### Electron affinity, minimum direct gap and ionisation energy computed for a set of films with (110) faces that contain phosphorus

We report the electron affinity, minimum direct gap and ionisation energy of 6 films with (110) faces that contain phosphorus. All values were computed with PBE in PySCF. We used structures relaxed previously with PBEsol.

```
crystal      crystal structure                    film  electron affinity (eV)  minimum direct gap (eV)  ionisation energy (eV)
AlP(110)           zinc blende                  11.6 Å                    4.51                      1.7                    5.77
BP(110)                      –  10 Å, P at the surface                    5.07                      1.5                    5.60
InP(110)           zinc blende                   8.3 Å                    3.89                      1.3                    5.24
In2PN(110)                   –   8 Å, N at the surface                    4.61                      0.3                    4.83
In2AsP(110)                  –  8 Å, As at the surface                    3.63                      1.2                    4.80
In2BiP(110)                  –  8 Å, Bi at the surface                    3.34                      0.2                    3.51
```

A higher ionisation energy usually goes with a larger minimum direct gap in this set. Compare In2PN(110) with In2AsP(110). The ionisation energy is higher for In2PN(110) (4.83 eV against 4.80 eV). The minimum direct gap is smaller for In2PN(110) (0.3 eV against 1.2 eV). Consider In2PN(110) and In2AsP(110). Their ionisation energies are close (4.83 eV and 4.80 eV). Their minimum direct gaps are clearly different (0.3 eV and 1.2 eV). At 1.7 eV, AlP(110) shows the largest minimum direct gap of the set. In2BiP(110) shows the smallest, with 0.2 eV.